# Calculated density of states near the Fermi level and formation energy for crystals of space group I4/mcm

We calculated density of states near the Fermi level and formation energy for 11 crystals of space group I4/mcm with r2SCAN, using GPAW, and put the results in the table below. The mean atomic mass follows directly from the chemical formula, so no calculation was needed for it.

| crystal | DOS within 0.2 eV of the Fermi level (states/eV per atom) | formation energy (eV/atom) | mean atomic mass (u) |
|---|---|---|---|
| InP | 0.52 | 0.21 | 72.9 |
| WAs2 | 0.56 | 0.15 | 111.2 |
| GaCuTe2 | 0.18 | 0.12 | 97.1 |
| Zr2Fe | 0.88 | 0.03 | 79.4 |
| GaHgTe2 | 0.43 | -0.17 | 131.4 |
| Co2B | 0.47 | -0.20 | 42.9 |
| Ni2B | 0.58 | -0.28 | 42.7 |
| Mo2B | 0.66 | -0.33 | 67.6 |
| Ti2Ir | 1.08 | -0.63 | 96.0 |
| Hf2Ir | 0.82 | -0.76 | 183.1 |
| Sc2Ir | 1.09 | -0.85 | 94.0 |

Crystals with a higher density of states near the Fermi level mostly have a lower formation energy. WAs2 and GaHgTe2 don't follow the trend. The density of states near the Fermi level of WAs2 is 0.56 states/eV per atom, that of GaHgTe2 0.43 states/eV per atom, yet WAs2 has the higher formation energy: 0.15 eV/atom against -0.17 eV/atom. If you split off the 3 crystals that contain iridium, their average density of states near the Fermi level is 1.00 states/eV per atom, compared with 0.54 states/eV per atom for the others. Of all the crystals listed, Sc2Ir comes out with the highest density of states near the Fermi level, 1.09 states/eV per atom, while GaCuTe2 has the lowest, 0.18 states/eV per atom.